The minimum optical phonon frequency, shear modulus, formation energy and Poisson's ratio of crystals that contain rhodium

Calculated values of the minimum optical phonon frequency, shear modulus, formation energy and Poisson's ratio are given below for 8 crystals that contain rhodium. They were obtained with PBEsol, using the unnamed plane-wave code.

\begin{tabular}{lrrrrr}
\hline
crystal & structure & min. optical phonon at Γ (cm⁻¹) & shear modulus (GPa) & formation energy (eV/atom) & Poisson's ratio \\
\hline
PtRhRu2 & I4/mmm & 164.81 & 193 & 0.046 & 0.2492 \\
AlRh7 & Fm-3m & 123.48 & 153 & -0.269 & 0.2648 \\
TaRhRu2 & P4/mmm & 131.54 & 152 & -0.330 & 0.2841 \\
Co3Rh & Cu3Au type & 143.24 & 112 & 0.069 & 0.2883 \\
Al2NiRh & C2/m & 149.78 & 65 & -0.561 & 0.3311 \\
Al2RhIr & P3m1 & 65.18 & 64 & -0.323 & 0.3374 \\
Ti3Co4Rh & R-3m & 121.36 & 60 & -0.412 & 0.3722 \\
Al3Ni2Rh & P-3m1 & 140.29 & 54 & -0.773 & 0.3654 \\
\hline
\end{tabular}

Crystals with a higher shear modulus tend to have a lower Poisson's ratio. Comparison of Ti3Co4Rh with Al3Ni2Rh shows a departure from this pattern. The shear modulus of Ti3Co4Rh is higher (60 GPa compared with 54 GPa), whereas its Poisson's ratio is higher (0.3722 compared with 0.3654). The values of the Poisson's ratio extend from 0.2492, obtained for PtRhRu2, up to 0.3722, obtained for Ti3Co4Rh.